Calculated minimum direct gap, electron affinity and ionisation energy of films that contain cadmium

Here you find 12 films that contain cadmium with their minimum direct gap, electron affinity and ionisation energy, each calculated with HSE06@PBE in GPAW 26.7.0. A separate r2SCAN relaxation fixed the crystal structures before this step.

```
crystal	crystal structure	film	minimum direct gap (eV)	electron affinity (eV)	ionisation energy (eV)
CdPbSe2(10-10)	P6_3mc	7.3 Å	2.1	3.6	5.74
BaCd2As2(10-11)	P-3m1	10.4 Å	0.9	3.8	4.71
Cd3SeS2(100)	Imm2	8.4 Å	2.4	4.1	6.51
BaCd2P2(11-20)	P-3m1	4.5 Å	1.7	2.7	4.34
Cd3TeSe2(10-10)	P6_3mc	7.6 Å	1.8	4.1	5.81
MgCdTe2(11-20)	R3m	6.9 Å	2.6	3.3	5.92
CdZnS2(11-20)	P3m1	5.9 Å	3.3	3.6	6.84
MgCd2S3(010)	Imm2	12.2 Å	2.9	4.0	6.96
CdSe(110)	zinc blende	8.8 Å	2.1	4.2	6.27
MgCdSe2(11-20)	R3m	4.3 Å	3.3	3.4	6.70
Cd2HgTe2S(010)	Imm2	8.9 Å	1.4	4.3	5.73
ZnCdTe2(010)	Cm	8.8 Å	2.3	3.4	5.70
```

The ionisation energy ranges from 4.34 eV for BaCd2P2(11-20) up to 6.96 eV for MgCd2S3(010). As the ionisation energy rises, the minimum direct gap tends to rise too. Cd3TeSe2(10-10) and ZnCdTe2(010) go against the tendency. The ionisation energy of Cd3TeSe2(10-10) is higher (5.81 eV, compared with 5.70 eV), and still its minimum direct gap is smaller: 1.8 eV compared with 2.3 eV.